**Calculated outward shift of the neighbours and density of states near the Fermi level for point defects in crystals that contain indium**

This file holds outward shift of the neighbours and density of states near the Fermi level for 10 point defects in crystals that contain indium. The values come from LDA calculations run in VASP.

```
crystal     crystal structure                                                                 defect  mean outward shift of neighbours (Å)  DOS within 0.4 eV of the Fermi level (states/eV per atom)
Al3InC3                 P-6m2                             Al vacancy (4-fold site), cell of 27 atoms                                  0.84                                                      0.229
Ga3InAs2N2               Amm2                             Ga vacancy (site 1 of 2), cell of 31 atoms                                  0.28                                                      0.155
LiInO                    Cmmm  Li vacancy, −0.8% biaxial strain in the (110) plane, cell of 23 atoms                                  0.13                                                      0.194
In2SbAs3                P-6m2            Sb-on-As antisite (next to 3 In and 3 Sb), cell of 24 atoms                                  0.10                                                      0.403
InAgAu3                  P3m1                                           Ag vacancy, cell of 29 atoms                                 −0.05                                                      0.306
AlIn2AsP2               P-3m1                                     P-on-As antisite, cell of 24 atoms                                 −0.06                                                      0.408
Ga2InSbAs2               P3m1            Ga-on-As antisite (next to 3 Ga and 1 In), cell of 24 atoms                                 −0.06                                                      0.224
In3Sb              Cu3Au type                                           Sb vacancy, cell of 31 atoms                                 −0.07                                                      0.484
In3Ni2                  P-3m1                            In vacancy (11-fold site), cell of 29 atoms                                 −0.08                                                      0.400
InFeO3               P6_3/mmc                                    Fe-on-In antisite, cell of 30 atoms                                 −0.22                                                      0.600
```

The Fe-on-In antisite in InFeO3 has the highest density of states near the Fermi level in the table, 0.600 states/eV per atom. The Ga vacancy in Ga3InAs2N2 has the lowest density of states near the Fermi level, 0.155 states/eV per atom. The table shows a trend. Where the density of states near the Fermi level is higher, the outward shift of the neighbours is mostly smaller. The Sb-on-As antisite in In2SbAs3 is an exception. Its density of states near the Fermi level is higher than that of the Ga-on-As antisite in Ga2InSbAs2 (0.403 states/eV per atom against 0.224 states/eV per atom). Yet its outward shift of the neighbours is larger: 0.10 Å against −0.06 Å. Likewise, the Al vacancy in Al3InC3 has a higher density of states near the Fermi level than the Li vacancy in LiInO, 0.229 states/eV per atom against 0.194 states/eV per atom, but a larger outward shift of the neighbours, 0.84 Å against 0.13 Å.